The values in the table are the density and volume per atom of 10 elemental crystals, each calculated with PET-OMAD-S in UPET.

```
crystal  structure  density (g/cm³)  volume per atom (Å³)
Ru            Fmm2             12.5                 13.46
Ir             hcp             22.7                 14.04
Ir          I4/mmm             22.1                 14.47
Nb            Fddd              8.7                 17.82
As            R-3m              6.0                 20.72
Sn        I4_1/amd              7.4                 26.78
Lu             fcc             10.8                 27.00
Lu            R-3m             10.7                 27.05
Sn            Ia-3              6.3                 31.31
K              hcp              0.9                 70.98
```

The density and the volume per atom tended to move in opposite directions in this table. Not every pair followed this tendency. Lu (R-3m) had the higher density (10.7 g/cm³ against 6.0 g/cm³ for As), yet its volume per atom was larger: 27.05 Å³ against 20.72 Å³.

Lu (R-3m) was denser than As even though its atoms took up more room. The reason was mass: its atoms averaged 175.0 u, against 74.9 u for As. Since density is the mean atomic mass divided by the volume per atom, the heavier atoms more than made up for the extra space. Among these crystals, Ir (hcp) had the highest density, at 22.7 g/cm³, and K the lowest, at 0.9 g/cm³.